Table of band gap, mean nearest-neighbour distance and density for crystals that contain silicon

For 11 crystals that contain silicon we calculated the band gap, mean nearest-neighbour distance and density with PBEsol, using ABINIT 10.8.3, and the results are collected in the following table.

<table>
<tr><th>crystal</th><th>structure</th><th>band gap (eV)</th><th>mean nearest-neighbour distance (Å)</th><th>density (g/cm³)</th></tr>
<tr><td>Ti3WSi4</td><td>Pmm2</td><td>0.000</td><td>2.610</td><td>6.284</td></tr>
<tr><td>SiGePbC</td><td>R3m</td><td>0.000</td><td>2.203</td><td>7.453</td></tr>
<tr><td>ZrSi</td><td>P6_3/mmc</td><td>0.000</td><td>2.624</td><td>4.146</td></tr>
<tr><td>CoSi</td><td>rock salt</td><td>0.000</td><td>2.306</td><td>5.893</td></tr>
<tr><td>Pt2Si</td><td>P-62m</td><td>0.000</td><td>2.425</td><td>16.065</td></tr>
<tr><td>Si11Ge</td><td>P3m1</td><td>0.428</td><td>2.354</td><td>2.609</td></tr>
<tr><td>Cd2SiGeO6</td><td>R3</td><td>2.090</td><td>1.892</td><td>6.467</td></tr>
<tr><td>Zr2SiGeO8</td><td>Cmm2</td><td>2.539</td><td>1.872</td><td>5.384</td></tr>
<tr><td>Si3GeO8</td><td>Immm</td><td>3.873</td><td>1.776</td><td>4.805</td></tr>
<tr><td>Si3GeO8</td><td>Pmmm</td><td>3.897</td><td>1.783</td><td>4.801</td></tr>
<tr><td>SiO2</td><td>P2_12_12_1</td><td>5.590</td><td>1.612</td><td>2.204</td></tr>
</table>

The band gap and the mean nearest-neighbour distance mostly move in opposite directions here. Si11Ge and SiGePbC go against this. Although Si11Ge has the larger band gap of the two, 0.428 eV against 0.000 eV, its mean nearest-neighbour distance is larger, 2.354 Å against 2.203 Å. The mean band gap is 3.598 eV for the 5 crystals that contain oxygen and 0.071 eV for those that do not.